## Transverse speed of sound and Poisson's ratio of crystals of space group Cmcm

We calculated transverse speed of sound and Poisson's ratio for 8 crystals of space group Cmcm. The method was PET-OMat-S, and the program was UPET.

```
crystal	transverse speed of sound (km/s)	Poisson's ratio
NiMoO4	2.973	0.24
Li2In	2.361	0.20
CoNi2B3	3.983	0.31
NaPdSi2	2.005	0.38
Ta3GeN	2.343	0.34
Li2Al	4.328	0.17
HgPdSi2	1.051	0.45
NiHS2	2.661	0.35
```

Sorting by the Poisson's ratio roughly sorts the crystals by the transverse speed of sound in reverse. The tendency does not hold for CoNi2B3 and Li2In. CoNi2B3 has a higher Poisson's ratio (0.31 vs. 0.20). Its transverse speed of sound is nonetheless higher (3.983 km/s vs. 2.361 km/s). The Poisson's ratio ranges from 0.17 for Li2Al to 0.45 for HgPdSi2.